# Band gaps, calculated for crystals that contain yttrium

Using TASK in VASP 6.6.1, the band gaps were calculated for 9 crystals that contain yttrium, and the results are tabulated below. All structures were relaxed with r2SCAN before these calculations. Mean atomic masses are given for reference and follow from the formulae.

| crystal | structure | band gap (eV) | mean atomic mass (u) |
|---|---|---|---|
| YSb | rock salt | 0.00 | 105.3 |
| YP | rock salt | 0.00 | 59.9 |
| YAs | rock salt | 0.00 | 81.9 |
| Y2O3 | P-3m1 | 5.68 | 45.2 |
| YV2InO8 | I-4 | 2.89 | 36.1 |
| YWO4 | Cmmm | 0.00 | 56.1 |
| YTa3O9 | Pnma | 3.79 | 59.7 |
| YN | rock salt | 1.13 | 51.5 |
| LuYV2O8 | I-4 | 3.40 | 41.1 |

Averaged over the 5 crystals that contain oxygen, the band gap is 3.15 eV. The remaining crystals average 0.28 eV. The band gap and the mean atomic mass broadly run in opposite directions: crystals with a larger band gap generally have a lower mean atomic mass. Compare Y2O3 with YV2InO8: the band gap is 5.68 eV against 2.89 eV, so larger for Y2O3, while the mean atomic mass of Y2O3 is higher, 45.2 u against 36.1 u.